The table lists the maximum atomic spin moment and maximum gap near the Fermi level of 9 point defects in crystals that contain titanium, all calculated with PW91 in SIESTA. Before these calculations, all structures had been relaxed with PBEsol.

```
crystal       crystal structure                                      defect  max. spin moment of an atom (μB)  max. gap near the Fermi level (eV)
HfTiO4                     P2_1                                    12.5% Nb                             0.177                                 2.7
TiCoAs             half-Heusler                Ti vacancy, cell of 23 atoms                             0.540                                 0.6
Zr3Ti2Pb5O15                 Cm                  Al-doped, cell of 25 atoms                             0.620                                 1.5
TiSi3O8                    Immm                  As-doped, cell of 36 atoms                             0.634                                 0.6
TiO2                       Pbcn                Ti vacancy, cell of 23 atoms                             0.641                                 2.1
ZrHfTi2O8                 I-4m2  Ti vacancy (site 2 of 2), cell of 35 atoms                             0.724                                 1.9
HfTiPb2O6                  P4mm                Ti vacancy, cell of 39 atoms                             0.868                                 2.2
Ti3VO8                       Cm            V interstitial, cell of 37 atoms                             2.123                                 1.8
Ti2CoNiO6                    R3  Ti vacancy (site 2 of 2), cell of 39 atoms                             2.753                                 0.4
```

Of the crystals in the table, HfTiO4 with 12.5% Nb had the largest maximum gap near the Fermi level, at 2.7 eV, and the Ti vacancy in Ti2CoNiO6 the smallest, at 0.4 eV. Within this table, no clear connection was found between the maximum gap near the Fermi level of a crystal and its maximum atomic spin moment. Averaged over the 3 crystals that contain hafnium, the maximum gap near the Fermi level was 2.3 eV. For the rest it was 1.2 eV.